# Computed mean nearest-neighbour distance, bulk modulus, Poisson's ratio and longitudinal speed of sound for crystals of space group P3m1

We calculate the mean nearest-neighbour distance, bulk modulus, Poisson's ratio and longitudinal speed of sound of 20 crystals of space group P3m1 with PET-MAD-S 1.6, using UPET, and collect the results in the table below.

```
crystal       mean nearest-neighbour distance (Å)  bulk modulus (GPa)  Poisson's ratio  longitudinal speed of sound (km/s)
MoSi2C3                                     1.903              210.20           0.2482                                 9.0
ZrHf3Re8                                    2.730              169.54           0.3635                                 3.7
Ga5BAs2N4                                   1.943              139.58           0.2731                                 6.4
ScIn5N6                                     2.145              137.99           0.3296                                 5.7
B3SbAsP                                     2.042              134.61           0.1804                                 7.5
InBP2                                       2.131               89.41           0.2710                                 6.0
Al2InBAs4                                   2.353               73.38           0.2718                                 5.3
CuSbS2                                      2.392               71.70           0.3481                                 4.5
Zn8Se3S5                                    2.359               69.28           0.2993                                 4.9
In6SbAs3N2                                  2.414               64.86           0.3304                                 4.0
InCuSeS                                     2.403               62.25           0.3624                                 4.1
Mg3Zn3Se2S4                                 2.405               61.14           0.3260                                 5.2
In2AsP                                      2.585               60.51           0.3014                                 4.3
Zn3Hg3Se2S4                                 2.438               59.03           0.3480                                 3.7
In3SbP2                                     2.594               55.60           0.3005                                 4.2
InBSb2                                      2.428               53.77           0.2784                                 3.9
Mg2PBr                                      2.567               50.52           0.3111                                 5.2
Cd2HgTeS2                                   2.599               47.42           0.3578                                 3.4
Mg3Hg3Te4Se2                                2.732               41.14           0.3511                                 3.2
CdHg2Te2Se                                  2.758               40.34           0.3802                                 2.8
```

A higher longitudinal speed of sound largely goes together with a smaller mean nearest-neighbour distance, though not for every pair of crystals. Mg2PBr departs from this trend: its longitudinal speed of sound is higher than that of InCuSeS (5.2 km/s against 4.1 km/s), yet its mean nearest-neighbour distance is larger (2.567 Å against 2.403 Å).

The results do not reveal which of these crystals can be produced. Several of them remain purely theoretical.